# Calculated mean nearest-neighbour distance, ionisation energy and electron affinity for films that contain oxygen

Calculated values of mean nearest-neighbour distance, ionisation energy and electron affinity for 6 films that contain oxygen follow. All runs used vdW-DF-C09 in SIESTA.

| crystal | crystal structure | film | mean nearest-neighbour distance (Å) | ionisation energy (eV) | electron affinity (eV) |
|---|---|---|---|---|---|
| NaClO3(001) | P2_1/m | 12.4 Å | 1.726 | 6.599 | 2.001 |
| LaTaO4(010) | P2/c | 11.3 Å | 1.988 | 6.712 | 2.917 |
| MgZnO2(110) | P4/mmm | 8.6 Å | 2.116 | 4.592 | 3.152 |
| LaYO3(010) | P2_1/m | 3.7 Å | 2.189 | 4.519 | 0.980 |
| Lu2O3(10-11) | P-3m1 | 8.1 Å | 2.196 | 5.512 | 1.981 |
| LaCuSeO(100) | P4/nmm | 8.0 Å | 2.355 | 3.787 | 2.265 |

The mean nearest-neighbour distance is largest for LaCuSeO(100) (2.355 Å) and smallest for NaClO3(001) (1.726 Å). The mean nearest-neighbour distance tends to be smaller where the ionisation energy is higher. One exception: LaTaO4(010) has a higher ionisation energy than NaClO3(001) (6.712 eV against 6.599 eV), while its mean nearest-neighbour distance is larger (1.988 Å against 1.726 Å).